# Calculated volume per atom and density of crystals that contain vanadium

The following table gives volume per atom and density for 16 crystals that contain vanadium. These are calculated values, obtained with SevenNet at the SevenNet-l3i5 level. The mean atomic mass is not a calculated result: it follows directly from the chemical formula.

```
crystal       structure  mean atomic mass (u)  volume per atom (Å³)  density (g/cm³)
VF3                R-3c                    27                  13.8            3.239
TiVO4            P2_1/m                    27                  16.9            2.660
TiVO3               R3c                    29                  10.8            4.507
NbVO5            Pmn2_1                    32                  13.8            3.845
HfTiV2O8             Cm                    38                  12.3            5.127
HfTiV2O8           Immm                    38                  11.0            5.749
VMoN2             P-3m1                    44                   9.5            7.658
Sr2VSbO6             Pm                    44                  16.2            4.540
HfVO4              Cmmm                    49                  11.5            7.072
Zr2VMo2N5           R3m                    50                  10.9            7.566
BiVO4              Cmmm                    54                  12.9            6.935
V2InC          P6_3/mmc                    57                  13.5            7.047
Ta2VSi6            C222                    65                  14.1            7.588
V3Sn              Pm-3n                    68                  15.3            7.374
VFeBi      half-Heusler                   105                  17.3           10.100
TaVTe8             P422                   125                  30.8            6.762
```

The density ranges from 2.660 g/cm³ for TiVO4 to 10.100 g/cm³ for VFeBi. There is a general tendency for the density to be higher where the mean atomic mass is higher. TaVTe8 and VMoN2 are an exception: the mean atomic mass of TaVTe8 is higher (125 u against 44 u), but its density of 6.762 g/cm³ is lower than that of VMoN2 (7.658 g/cm³). For TaVTe8, the volume per atom is 30.8 Å³, against 9.5 Å³ for VMoN2. That is why TaVTe8 is the less dense crystal, even though its atoms are heavier.